The table lists substitution energy and density of states near the Fermi level for 15 sulfur-doped crystals. All values were calculated at the PBE level with Quantum ESPRESSO 7.5.

| crystal | crystal structure | defect | substitution energy (eV) | DOS within 0.4 eV of the Fermi level (states/eV per atom) |
|---|---|---|---|---|
| Cu4SnN4 | P-43m | S-doped, cell of 36 atoms | -2.081 | 0.723 |
| PdSe2 | Pa-3 | S-doped, cell of 24 atoms | 0.177 | 0.575 |
| MoN | P6_3mc | S-doped, cell of 32 atoms | 1.639 | 0.432 |
| TaNbC2 | P-6m2 | S-doped, cell of 32 atoms | 1.249 | 0.431 |
| Ti2NbN3 | P-3m1 | S-doped, cell of 24 atoms | 2.340 | 0.427 |
| Pd3PtTe4Se4 | P3m1 | S-doped, cell of 36 atoms | 0.248 | 0.410 |
| MoB2 | P6_3/mmc | S-doped, cell of 48 atoms | 6.191 | 0.315 |
| Zr8CN7 | C2/m | S-doped, cell of 32 atoms | 1.946 | 0.310 |
| Zr4CN3 | Cmmm | S-doped, cell of 32 atoms | 1.866 | 0.301 |
| HfN | NiAs type | S-doped, −3% biaxial strain in the (0001) plane, cell of 36 atoms | 3.421 | 0.297 |
| Zr2CN | P4/mmm | S-doped, cell of 32 atoms | 1.628 | 0.262 |
| ZrHf2C3 | Immm | S-doped, cell of 30 atoms | -0.881 | 0.160 |
| Ta2NbN3 | P-6m2 | S-doped, cell of 24 atoms | 2.391 | 0.113 |
| In3AsPN | P3m1 | S-doped, cell of 24 atoms | -2.635 | 0.103 |
| MgSnN2 | P-6m2 | S-doped, cell of 32 atoms | -0.516 | 0.049 |

In this table, substitution energy does not follow density of states near the Fermi level in any clear way. Density of states near the Fermi level is almost equal for S-doped MoB2 (0.315 states/eV per atom) and S-doped Zr8CN7 (0.310 states/eV per atom), whereas substitution energy is 6.191 eV and 1.946 eV respectively.

Neutral defects only. Atoms added or removed are exchanged with the pure elements.